The table below covers 18 crystals of four elements. For each one it gives the mean nearest-neighbour distance and elastic constant C11 as I computed them with PET-OMat-S in UPET.

```
crystal      structure  mean nearest-neighbour distance (Å)  C11 (GPa)
Al2Ga2InP5       I-4m2                               2.4075        141
YSc2Ga2N5         R-3m                               2.2353        338
NiPdBiSb          P3m1                               2.6720        120
LaZn2AlAs       P4/nmm                               2.6966         96
Sr2RuBiO6        Fm-3m                               2.1935        272
CsYV2O6         P4/mmm                               2.1043        232
Fe2Ni2Pt5Si     P4/mmm                               2.6238        308
Mg3Hg3As2P         P-6                               2.8004         70
K2WSnO6         P4/mmm                               2.1353        339
Al3NiCuRh         P4mm                               2.5474        210
VInAsN             R3m                               2.2548         73
YMgCdAu          F-43m                               3.0486         81
Li4Cr3NiO8        R-3m                               2.0465        274
Ba2NbAlSe6      P4/mmm                               2.7424        105
NaEuInHg        P4/nmm                               3.3101         45
Sc2AgAsSe2       I-4m2                               2.6157         63
MnNiAgGe         F-43m                               2.6618         97
Ta3NbC2N2         P3m1                               2.0543        267
```

The elastic constant C11 ranges from 45 GPa for NaEuInHg up to 339 GPa for K2WSnO6. I see a tendency for a larger mean nearest-neighbour distance to come with a lower elastic constant C11, with a few entries that don't follow it. It doesn't hold for every pair. For NiPdBiSb I get a mean nearest-neighbour distance of 2.6720 Å and an elastic constant C11 of 120 GPa, for VInAsN a mean nearest-neighbour distance of 2.2548 Å and an elastic constant C11 of 73 GPa, so NiPdBiSb has the larger mean nearest-neighbour distance but its elastic constant C11 is higher. A further case is Ba2NbAlSe6 against Sc2AgAsSe2. Although Ba2NbAlSe6 has the larger mean nearest-neighbour distance (2.7424 Å vs. 2.6157 Å), the elastic constant C11 of Ba2NbAlSe6 is higher than that of Sc2AgAsSe2, 105 GPa vs. 63 GPa. I get a mean elastic constant C11 of 279 GPa for the 4 crystals that contain oxygen and 144 GPa for all others. With a mean nearest-neighbour distance of 2.6238 Å for Fe2Ni2Pt5Si and 2.6157 Å for Sc2AgAsSe2, the two are close, yet the elastic constant C11 comes out at 308 GPa and 63 GPa.